This table holds calculated band gaps for 13 crystals that contain oxygen. The method is PBE, and the program is SIESTA 5.4.2. Before these calculations, the structures had been relaxed with PBEsol. The column with the mean atomic mass needs no calculation. The formula fixes it.

```
crystal,structure,band gap (eV),mean atomic mass (u)
InNi2SbO6,R3,0.217,45
Ti3SiO8,R-3,1.324,25
Sr2MnCoO6,P4/mmm,0.000,39
Nb3MoO6,R3,0.000,47
Sr2MnAlO5F,Pmmm,0.000,36
Sr4Ti3O10,I4/mmm,1.851,38
NaNbO3,Cmcm,1.728,33
BaZr2PbO6,Pm,3.344,62
CaIrO3,Cmcm,0.000,56
BaSrZr2O6,Amm2,3.204,50
NaLaTi2O6,P4/mmm,1.970,35
LiNbO2,P-3m1,0.000,33
LaScTi2O6,Cm,0.000,38
```

In this table the mean atomic mass and the band gap show no clear relation.

Not all of these crystals are necessarily makeable, and the calculations do not show which are. Some exist only on paper.